Crystals that contain lead: density of states near the Fermi level, mean nearest-neighbour distance and formation energy

Table 1 lists the density of states near the Fermi level, mean nearest-neighbour distance and formation energy of 17 crystals that contain lead, calculated at the PBE level with Quantum ESPRESSO.

```
crystal	DOS within 0.2 eV of the Fermi level (states/eV per atom)	mean nearest-neighbour distance (Å)	formation energy (eV/atom)
SrFe2PbO6 (P4/mmm)	0.21	2.09	-1.5684
CaRu2PbO6 (I-42m)	0.53	2.10	-1.3518
TiNbPb2O6 (Pmm2)	0.26	2.12	-2.1366
MoPbO3 (cubic perovskite)	0.43	2.18	-1.5342
NbPbO3 (cubic perovskite)	0.41	2.21	-1.9875
ZrNbPb2O6 (P4/mmm)	0.38	2.22	-2.1979
TaPb2BiO6 (P4/mmm)	0.16	2.24	-1.4854
TiPbN2 (R-3m)	0.15	2.27	-0.3727
Au2PbP2 (Cmcm)	0.34	2.42	-0.1591
Si3Ge4Pb (P3m1)	0.15	2.46	0.1545
SiGe2Pb (R3m)	0.15	2.52	0.2364
Rh6GePb (P-6m2)	0.85	2.73	-0.0413
SiPb (NiAs type)	0.59	2.96	0.5782
YZnPb (Imma)	0.72	3.00	-0.2470
LaPbP (P-6m2)	0.54	3.01	-0.5147
HgPtPb4 (I422)	0.41	3.06	-0.0356
InPb (CsCl type)	0.51	3.39	0.0184
```

Across the table, formation energy and mean nearest-neighbour distance broadly rise together. One departure from this trend involves Si3Ge4Pb and LaPbP: although the formation energy of Si3Ge4Pb is higher (0.1545 eV/atom versus -0.5147 eV/atom), its mean nearest-neighbour distance, 2.46 Å, is smaller than that of LaPbP, 3.01 Å. Some of these crystals exist only on paper, and calculations of this kind cannot tell whether all of them can be made.